Maximum gap near the Fermi level, defect formation energy and maximum atomic spin moment calculated for point defects in crystals that contain chlorine

This table records the calculated maximum gap near the Fermi level, defect formation energy and maximum atomic spin moment for 8 point defects in crystals that contain chlorine. All calculations were done with r2SCAN+D3(BJ) in VASP 6.6.1.

| crystal | crystal structure | defect | max. gap near the Fermi level (eV) | defect formation energy (eV) | max. spin moment of an atom (μB) |
|---|---|---|---|---|---|
| Mg3ICl5 | P31m | Cu interstitial, cell of 28 atoms | 1.47 | 3.81 | 0.3 |
| ZrI2Cl2 | P2/c | Cl vacancy, cell of 29 atoms | 1.73 | 3.99 | 0.5 |
| Zn3CdCl8 | R-3m | Cl vacancy (next to 1 Cd and 2 Zn), cell of 23 atoms | 1.94 | 3.62 | 0.3 |
| Cd2I3Cl | R-3m | Cd vacancy (next to 2 Cl and 4 I), cell of 23 atoms | 1.90 | 3.98 | 0.3 |
| CdCl2 | R-3m | Cl vacancy, cell of 47 atoms | 2.51 | 1.81 | 0.1 |
| ScAlCl6 | R3 | Cl vacancy (site 2 of 2), cell of 31 atoms | 4.27 | 4.36 | 0.4 |
| BiClO | P4/nmm | Cl vacancy, cell of 23 atoms | 2.58 | 3.82 | 0.1 |
| BeCl2 | Ibam | Be vacancy, cell of 29 atoms | 5.99 | 6.54 | 0.4 |

Across the table, the maximum atomic spin moment was generally larger for crystals whose defect formation energy was higher. The tendency did not hold for the Cl vacancy in BiClO and the Cl vacancy in Zn3CdCl8. Although the defect formation energy of the Cl vacancy in BiClO was higher (3.82 eV, compared with 3.62 eV), its maximum atomic spin moment came out smaller (0.1 μB, compared with 0.3 μB). The Be vacancy in BeCl2 gave the highest defect formation energy of all the crystals listed (6.54 eV), and the Cl vacancy in CdCl2 gave the lowest defect formation energy (1.81 eV). Averaged over the 3 crystals that contain cadmium, the defect formation energy was 3.14 eV. For the other crystals, the mean was 4.50 eV. Each defect was neutral, and its energy was calculated for exchange of atoms with the pure elements.